# Bulk modulus, longitudinal speed of sound and shear modulus across a set of crystals of space group Pmm2

Here we look at 13 crystals of space group Pmm2. For each one, the bulk modulus, longitudinal speed of sound and shear modulus were computed with SevenNet-0, using SevenNet, and the results are collected in the table.

| crystal | bulk modulus (GPa) | longitudinal speed of sound (km/s) | shear modulus (GPa) |
|---|---|---|---|
| GeSn2Pb | 34.51 | 2.69 | 7.0 |
| Al5InAs6 | 61.93 | 5.05 | 29.5 |
| Mg3Cd3SeS5 | 68.95 | 4.87 | 28.3 |
| AlGaPN | 86.63 | 6.00 | 36.0 |
| BaSrTiPbO6 | 90.19 | 4.95 | 51.4 |
| NiCu5Sn2 | 121.35 | 4.10 | 22.9 |
| Ba2SrZr3O9 | 146.51 | 6.68 | 79.7 |
| FeCoNi2 | 148.50 | 4.93 | 47.9 |
| TiVCo2 | 155.33 | 5.25 | 32.5 |
| Ta3Nb3As2P4 | 170.51 | 5.28 | 61.1 |
| Fe2Co2Ni3Pt | 181.63 | 4.81 | 49.0 |
| ZrMoN2 | 311.93 | 7.55 | 108.4 |
| TiMoN2 | 377.14 | 8.68 | 119.8 |

Start by finding the ends of the range. TiMoN2 has the highest bulk modulus in the table, 377.14 GPa, and GeSn2Pb has the lowest bulk modulus, 34.51 GPa. There is a tendency here, though not a strict law. A higher shear modulus generally goes with a higher bulk modulus. BaSrTiPbO6 and TiVCo2 run against this tendency. BaSrTiPbO6 has the higher shear modulus of the two (51.4 GPa and 32.5 GPa), while its bulk modulus is lower (90.19 GPa and 155.33 GPa).